Each row of the table below is one of 11 films with (11-20) faces that contain nickel. The columns give the density of states near the Fermi level and net spin moment per atom, which we calculated with PBE in GPAW.

| crystal | crystal structure | film | DOS within 0.2 eV of the Fermi level (states/eV per atom) | net moment per atom (μB) |
|---|---|---|---|---|
| NiCu(11-20) | R-3m | 6.3 Å | 1.065 | 0.20 |
| Ni2H(11-20) | R-3m | 3.8 Å | 1.033 | 0.38 |
| MnNiAs2(11-20) | – | 7 Å, Mn at the surface | 0.725 | 0.58 |
| NiPt(11-20) | R-3m | 8.1 Å | 1.627 | 0.60 |
| CoNiCu(11-20) | P3m1 | 6.3 Å | 1.126 | 0.81 |
| CoNiRu(11-20) | P3m1 | 3.9 Å | 1.604 | 0.90 |
| CoNiPd(11-20) | P3m1 | 5.3 Å | 1.224 | 0.99 |
| MnNiGe(11-20) | P6_3/mmc | 6.1 Å | 0.840 | 1.09 |
| MnAlNi(11-20) | P6_3/mmc | 8.3 Å | 0.901 | 1.12 |
| FeCoNi(11-20) | P3m1 | 4.0 Å | 1.013 | 1.78 |
| FeNi(11-20) | R-3m | 3.8 Å | 1.103 | 1.79 |

In this set of crystals, the net spin moment per atom told us little about the density of states near the Fermi level. We saw no clear pattern between them. The 3 crystals that contain manganese had a mean density of states near the Fermi level of 0.822 states/eV per atom. For the other crystals the mean was 1.224 states/eV per atom. Looking down the density of states near the Fermi level column, we found the largest value for NiPt(11-20) (1.627 states/eV per atom) and the smallest for MnNiAs2(11-20) (0.725 states/eV per atom).